Results for crystals with the hcp structure, lattice parameter c and elastic constant C11

The table below lists lattice parameter c and elastic constant C11 for 9 crystals with the hcp structure, all calculated with MEAM in LAMMPS.

| crystal | c (Å) | C11 (GPa) |
|---|---|---|
| Y | 5.7618 | 78.0 |
| Mg | 5.1971 | 63.1 |
| Li | 5.0824 | 20.8 |
| Al | 4.7951 | 129.4 |
| Ti | 4.6874 | 170.6 |
| Pt | 4.5634 | 403.5 |
| Pd | 4.5300 | 283.4 |
| Ni | 4.0916 | 335.0 |
| Co | 4.0757 | 323.0 |

By and large, the elastic constant C11 is lower for crystals whose lattice parameter c is larger. An exception shows up with Y, whose lattice parameter c of 5.7618 Å is larger than that of Li (5.0824 Å). Its elastic constant C11, 78.0 GPa, is nonetheless higher than the 20.8 GPa of Li. For Li the elastic constant C11 is 20.8 GPa, the lowest in the set, whereas Pt reaches 403.5 GPa, the highest.